## Maximum gap near the Fermi level and change in volume per atom of point defects in crystals that contain gallium

What follows are calculated maximum gap near the Fermi level and change in volume per atom for 9 point defects in crystals that contain gallium. I did the calculations in GPAW 26.7.0 at the WC level.

```
crystal     crystal structure                                                               defect  max. gap near the Fermi level (eV)  change in volume (%)
GaAl3N4                  P3m1                                           Ge-doped, cell of 32 atoms                                3.00                  0.81
Ga3AlAs4                P-42m  Ge-doped, −1.2% biaxial strain in the (001) plane, cell of 32 atoms                                0.47                  0.74
GaP               zinc blende                                           Si-doped, cell of 32 atoms                                1.42                 -0.71
Ga3InN4                  P3m1                                                              6.25% O                                0.32                  0.86
Ga4As3P                    Pm                                                             16.7% Ge                                0.28                  0.12
GaN               zinc blende                                           Sn-doped, cell of 32 atoms                                1.25                  2.52
GaAs              zinc blende                                           Si-doped, cell of 32 atoms                                0.27                  0.40
Ga2AsP                    R3m                                            S-doped, cell of 32 atoms                                0.55                  0.39
Al5GaAs3P3               P3m1                                                              8.33% S                                0.75                 -0.79
```

I get the largest maximum gap near the Fermi level for Ge-doped GaAl3N4 (3.00 eV) and the smallest maximum gap near the Fermi level for Si-doped GaAs (0.27 eV). I looked for a trend between maximum gap near the Fermi level and change in volume per atom, but the values look scattered. Among the 5 crystals that contain arsenic, the mean maximum gap near the Fermi level is 0.46 eV, compared with 1.50 eV for the remaining ones.